This table holds calculated density of states near the Fermi level and Fermi velocity for 8 crystals of three elements. The method is PBE, and the program is FLEUR MaX-R8.1. All structures were first relaxed with PBEsol. The calculations here then started from them. The mean atomic mass is not a calculated result. It follows from the formula.

| crystal | structure | DOS within 0.2 eV of the Fermi level (states/eV per atom) | mean atomic mass (u) | mean Fermi velocity (×10⁵ m/s) |
|---|---|---|---|---|
| BaLu2Ta | P-6m2 | 1.278 | 167.06 | 2.701 |
| MnAlMo | I4mm | 0.465 | 59.29 | 3.388 |
| Al2CoIr | Heusler | 0.389 | 76.28 | 3.580 |
| BaHgBi | P-6m2 | 0.903 | 182.30 | 3.582 |
| NbAlC2 | P3m1 | 0.178 | 35.98 | 3.999 |
| Al2AsN | P-4m2 | 0.246 | 35.72 | 5.181 |
| Ga2SbF | R-3m | 0.201 | 70.05 | 8.658 |
| In2CuSn | C2/m | 0.388 | 102.97 | 11.138 |

The Fermi velocity ranges from 2.701 ×10⁵ m/s for BaLu2Ta up to 11.138 ×10⁵ m/s for In2CuSn. Crystals with a higher Fermi velocity mostly have a lower density of states near the Fermi level. In2CuSn and NbAlC2 go against this. In2CuSn has the higher Fermi velocity, 11.138 ×10⁵ m/s to 3.999 ×10⁵ m/s, while its density of states near the Fermi level of 0.388 states/eV per atom is higher than the 0.178 states/eV per atom of NbAlC2. The Fermi velocity of Al2CoIr is 3.580 ×10⁵ m/s, that of BaHgBi 3.582 ×10⁵ m/s, close to each other. Yet the density of states near the Fermi level is 0.389 states/eV per atom for Al2CoIr and 0.903 states/eV per atom for BaHgBi.